The table lists the elastic constant C11 and mean nearest-neighbour distance of 19 crystals that contain fluorine, as calculated with SevenNet-0 in SevenNet 0.13.0. The mean atomic mass is not a result of the calculations but follows directly from the formula.

```json
[
  {"crystal": "EuZrS2F2", "structure": "P4mm", "mean atomic mass (u)": 57.55, "C11 (GPa)": 151, "mean nearest-neighbour distance (Å)": 2.5100},
  {"crystal": "AlCuF4", "structure": "R-3m", "mean atomic mass (u)": 27.75, "C11 (GPa)": 69, "mean nearest-neighbour distance (Å)": 1.9876},
  {"crystal": "K2TiF6", "structure": "P-3m1", "mean atomic mass (u)": 26.67, "C11 (GPa)": 52, "mean nearest-neighbour distance (Å)": 2.1158},
  {"crystal": "CaTiO2F2", "structure": "R3m", "mean atomic mass (u)": 26.32, "C11 (GPa)": 161, "mean nearest-neighbour distance (Å)": 2.0821},
  {"crystal": "ScHF", "structure": "half-Heusler", "mean atomic mass (u)": 21.65, "C11 (GPa)": 62, "mean nearest-neighbour distance (Å)": 2.2349},
  {"crystal": "MgSc4ZnN4F4", "structure": "F-43m", "mean atomic mass (u)": 28.68, "C11 (GPa)": 135, "mean nearest-neighbour distance (Å)": 2.0720},
  {"crystal": "CdSnF4", "structure": "R-3m", "mean atomic mass (u)": 51.19, "C11 (GPa)": 100, "mean nearest-neighbour distance (Å)": 2.4057},
  {"crystal": "RbHgF3", "structure": "cubic perovskite", "mean atomic mass (u)": 68.61, "C11 (GPa)": 76, "mean nearest-neighbour distance (Å)": 2.5080},
  {"crystal": "BaPbI2F2", "structure": "R-3m", "mean atomic mass (u)": 106.05, "C11 (GPa)": 49, "mean nearest-neighbour distance (Å)": 3.0037},
  {"crystal": "Na5Br4F", "structure": "I4/mmm", "mean atomic mass (u)": 45.36, "C11 (GPa)": 32, "mean nearest-neighbour distance (Å)": 2.7129},
  {"crystal": "K4LiF5", "structure": "R-3m", "mean atomic mass (u)": 25.83, "C11 (GPa)": 24, "mean nearest-neighbour distance (Å)": 2.5640},
  {"crystal": "Ca2ClF3", "structure": "R3m", "mean atomic mass (u)": 28.77, "C11 (GPa)": 89, "mean nearest-neighbour distance (Å)": 2.3824},
  {"crystal": "Ag3Br2F", "structure": "P-3m1", "mean atomic mass (u)": 83.74, "C11 (GPa)": 60, "mean nearest-neighbour distance (Å)": 2.7337},
  {"crystal": "Rb2TeBrF6", "structure": "Fm-3m", "mean atomic mass (u)": 49.24, "C11 (GPa)": 35, "mean nearest-neighbour distance (Å)": 2.4261},
  {"crystal": "Rb2ScInF6", "structure": "Fm-3m", "mean atomic mass (u)": 44.47, "C11 (GPa)": 73, "mean nearest-neighbour distance (Å)": 2.3508},
  {"crystal": "Rb2SiF6", "structure": "Fm-3m", "mean atomic mass (u)": 34.78, "C11 (GPa)": 28, "mean nearest-neighbour distance (Å)": 2.0214},
  {"crystal": "K2CoAgF6", "structure": "Fm-3m", "mean atomic mass (u)": 35.90, "C11 (GPa)": 70, "mean nearest-neighbour distance (Å)": 2.1540},
  {"crystal": "Pb2SbF", "structure": "P4/mmm", "mean atomic mass (u)": 138.79, "C11 (GPa)": 81, "mean nearest-neighbour distance (Å)": 2.7974},
  {"crystal": "PrYO2F2", "structure": "R3m", "mean atomic mass (u)": 49.97, "C11 (GPa)": 194, "mean nearest-neighbour distance (Å)": 2.3680}
]
```

No systematic connection is found between the mean nearest-neighbour distance and the elastic constant C11 of the crystals listed. The highest elastic constant C11 in the table is found for PrYO2F2 (194 GPa), the lowest for K4LiF5 (24 GPa).

Whether each of these crystals can actually be made is not shown by such calculations, and some are known only on paper.